Here are 13 crystals of space group Cmcm that contain boron. For each one we give the maximum atomic spin moment, formation energy and volume per atom, calculated with PBE in VASP.

| crystal | max. spin moment of an atom (μB) | formation energy (eV/atom) | volume per atom (Å³) |
|---|---|---|---|
| Zn5FePt6B3 | 2.95 | -0.22 | 13.5 |
| Sc2Al3Fe4B3 | 0.53 | -0.40 | 12.4 |
| Y3VB7 | 0.00 | -0.63 | 11.7 |
| Y3MnB7 | 0.29 | -0.61 | 11.4 |
| Zn5Fe6CuB3 | 1.99 | -0.06 | 11.1 |
| VFe2BP | 1.22 | -0.30 | 10.6 |
| CoMo3B3 | 0.00 | -0.51 | 10.3 |
| Fe3BP | 1.47 | -0.27 | 10.1 |
| Nb3Co4B5C2 | 0.00 | -0.32 | 9.3 |
| Cr2CoMoB3 | 0.00 | -0.43 | 9.2 |
| TaFeB3 | 0.61 | -0.57 | 8.8 |
| VCoB3 | 0.00 | -0.62 | 7.8 |
| Cr2B2C | 1.07 | -0.10 | 7.8 |

The 6 crystals that contain iron have a mean maximum atomic spin moment of 1.46 μB. For the others the mean is 0.19 μB. In most cases a larger maximum atomic spin moment goes with a higher formation energy. Take TaFeB3 and Nb3Co4B5C2. The maximum atomic spin moment of TaFeB3 is larger, 0.61 μB against 0.00 μB. But its formation energy is lower, -0.57 eV/atom against -0.32 eV/atom.